Computed values of mean nearest-neighbour distance and effective hole mass for crystals that contain tellurium

The table below lists the mean nearest-neighbour distance and effective hole mass of 10 crystals that contain tellurium, as I calculated them with r2SCAN in VASP 6.6.1.

```json
[
  {"crystal": "Cd2Pb3TeSe4 (Cm)", "mean nearest-neighbour distance (Å)": 2.8823, "hole mass (mₑ)": 0.265},
  {"crystal": "Zn4Te3S (Cm)", "mean nearest-neighbour distance (Å)": 2.4956, "hole mass (mₑ)": 0.289},
  {"crystal": "ZnBeHgTe3 (Cm)", "mean nearest-neighbour distance (Å)": 2.5520, "hole mass (mₑ)": 0.236},
  {"crystal": "Zn6Te5S (P-4m2)", "mean nearest-neighbour distance (Å)": 2.5800, "hole mass (mₑ)": 0.256},
  {"crystal": "Zn4Te3Se (I-42m)", "mean nearest-neighbour distance (Å)": 2.5411, "hole mass (mₑ)": 0.239},
  {"crystal": "LiInTe2 (I-42d)", "mean nearest-neighbour distance (Å)": 2.7769, "hole mass (mₑ)": 0.390},
  {"crystal": "ZnCd4Te5 (R3m)", "mean nearest-neighbour distance (Å)": 2.7800, "hole mass (mₑ)": 0.220},
  {"crystal": "Zn5TeS4 (I-4m2)", "mean nearest-neighbour distance (Å)": 2.3768, "hole mass (mₑ)": 0.473},
  {"crystal": "Al5Sb3Te3 (Pmm2)", "mean nearest-neighbour distance (Å)": 2.6306, "hole mass (mₑ)": 0.732},
  {"crystal": "GaCuTe2 (I-42d)", "mean nearest-neighbour distance (Å)": 2.5897, "hole mass (mₑ)": 0.170}
]
```

No crystal here has an effective hole mass above that of Al5Sb3Te3 (0.732 mₑ) or below that of GaCuTe2 (0.170 mₑ). Sorting the crystals by mean nearest-neighbour distance does not bring their effective hole mass into any recognisable order.